The longitudinal speed of sound and electronic permittivity shown for these 9 crystals of space group P-4m2 come from PBEsol calculations run in the unnamed plane-wave code.

| crystal | longitudinal speed of sound (km/s) | electronic relative permittivity |
|---|---|---|
| ZrTiCo2As2 | 6.3 | 18.699 |
| ZrTiCo2P2 | 7.2 | 17.999 |
| Al3AsP2 | 7.0 | 8.687 |
| Sc3AgAs2Se2 | 3.9 | 8.257 |
| LiAl3As2Se2 | 4.9 | 6.949 |
| Zn2SeS | 4.8 | 6.735 |
| Ca2CdSe2F2 | 4.6 | 5.274 |
| Ba2CdSe2F2 | 3.8 | 5.043 |
| Sr2CdSe2F2 | 4.2 | 4.983 |

In most cases, a crystal with a higher electronic permittivity also has a higher longitudinal speed of sound. One exception is Sc3AgAs2Se2. It has a higher electronic permittivity than Zn2SeS, 8.257 against 6.735, but a lower longitudinal speed of sound, 3.9 km/s against 4.8 km/s. In the series Ca2CdSe2F2 4.6 km/s, Sr2CdSe2F2 4.2 km/s, Ba2CdSe2F2 3.8 km/s, one element moves down its group and the longitudinal speed of sound falls at each step.